## Table of maximum shift of a host atom and maximum gap near the Fermi level for point defects in crystals that contain aluminium

Below are 17 point defects in crystals that contain aluminium. For each one, VASP calculations at the r2SCAN level give the maximum shift of a host atom and maximum gap near the Fermi level shown.

| crystal | crystal structure | defect | max. shift of a host atom (Å) | max. gap near the Fermi level (eV) |
|---|---|---|---|---|
| Al6SbAs4P | C222 | Sb interstitial, cell of 25 atoms | 1.48 | 0.219 |
| Al2PN | R3m | P-on-Al antisite (4-fold site), cell of 28 atoms | 0.20 | 0.261 |
| Al5SbAs3P | Cm | Al interstitial, cell of 31 atoms | 0.21 | 0.315 |
| Sc3AlN4 | R-3m | N vacancy (next to 6 Sc), cell of 31 atoms | 0.06 | 0.349 |
| Al2In3As3P2 | R3m | As vacancy (site 2 of 3), cell of 29 atoms | 0.69 | 0.380 |
| AlP | wurtzite | Al-on-P antisite, cell of 36 atoms | 0.19 | 0.561 |
| AlGa4P5 | R3m | Xe interstitial, cell of 41 atoms | 1.56 | 0.589 |
| AlIn2SbP2 | Imm2 | In-on-Al antisite, cell of 30 atoms | 0.16 | 0.683 |
| Al5InAs5P | Cm | In interstitial, cell of 37 atoms | 0.29 | 0.718 |
| ScAl2GaSe6 | R3 | Xe interstitial, cell of 41 atoms | 2.97 | 0.723 |
| Al3In2Sb3As2 | Cm | As-on-In antisite (next to 4 Sb), cell of 30 atoms | 0.16 | 0.763 |
| Al4Ga4As3P5 | Cm | H interstitial, cell of 33 atoms | 0.39 | 1.167 |
| YScAlInN4 | P2/m | Sc-on-Al antisite, cell of 32 atoms | 0.10 | 1.625 |
| ScAl3N4 | Pm-3m | H interstitial, cell of 33 atoms | 0.22 | 2.616 |
| AlBN2 | R3m | Al-on-B antisite, cell of 28 atoms | 0.20 | 3.729 |
| Al2GaInO6 | R3 | Ga-on-Al antisite (site 2 of 2), cell of 40 atoms | 0.07 | 3.884 |
| ScAl2InO6 | R3 | In-on-Al antisite (site 1 of 2), cell of 40 atoms | 0.24 | 4.104 |

The Xe interstitial in ScAl2GaSe6 has the largest maximum shift of a host atom in the table, 2.97 Å, and the N vacancy in Sc3AlN4 has the smallest, 0.06 Å. If you sort by maximum gap near the Fermi level, the maximum shifts of a host atom come out with no clear pattern. Averaged over the 4 crystals that contain gallium, the maximum shift of a host atom comes to 1.25 Å. The other crystals give a mean of 0.32 Å. The In interstitial in Al5InAs5P (0.718 eV) and the Xe interstitial in ScAl2GaSe6 (0.723 eV) hardly differ in maximum gap near the Fermi level. Their maximum shift of a host atom values, 0.29 Å and 2.97 Å, differ clearly.